# The minimum direct gap, mean nearest-neighbour distance and surface energy of films with (100) faces

Below are calculated values for 13 films with (100) faces. The table gives the minimum direct gap, mean nearest-neighbour distance and surface energy, computed with PBEsol in GPAW 26.7.0.

| crystal | crystal structure | film | minimum direct gap (eV) | mean nearest-neighbour distance (Å) | surface energy (J/m²) |
|---|---|---|---|---|---|
| SrCa2F6(100) | I4/mmm | 5.9 Å | 5.379 | 2.335 | 0.636 |
| BaClF(100) | P4/nmm | 8.7 Å | 5.208 | 2.730 | 0.437 |
| SiGeN2O(100) | P2_1 | 19.2 Å | 3.098 | 1.700 | 1.720 |
| Sr2ZrTiO6(100) | I4/m | 11.2 Å | 3.008 | 2.043 | 1.111 |
| TiO2(100) | rutile | 9.2 Å | 2.420 | 1.850 | 0.826 |
| Al5As2P3(100) | Imm2 | 3.9 Å | 2.132 | 2.324 | 0.751 |
| Zn2HgSe3(100) | Imm2 | 4.1 Å | 1.859 | 2.406 | 0.271 |
| AlGa2As3(100) | Imm2 | 4.0 Å | 1.776 | 2.407 | 0.603 |
| MgZn4S5(100) | I-4 | 17.1 Å | 1.597 | 2.276 | 0.999 |
| NaLiGa2Te4(100) | I-4 | 13.5 Å | 1.514 | 2.654 | 0.329 |
| Al2In3As5(100) | Imm2 | 6.3 Å | 0.633 | 2.521 | 0.680 |
| HgGeSe2(100) | Pmn2_1 | 9.8 Å | 0.555 | 2.443 | 0.408 |
| Si4GeC(100) | Imm2 | 3.6 Å | 0.209 | 2.063 | 0.962 |

The surface energy is highest for SiGeN2O(100) (1.720 J/m²) and lowest for Zn2HgSe3(100) (0.271 J/m²). In general, a larger mean nearest-neighbour distance goes with a lower surface energy. An exception to the trend: BaClF(100) has a larger mean nearest-neighbour distance than Zn2HgSe3(100) (2.730 Å against 2.406 Å), but a higher surface energy (0.437 J/m² against 0.271 J/m²). The mean surface energy is 1.219 J/m² for the 3 crystals that contain oxygen, and 0.608 J/m² for the others.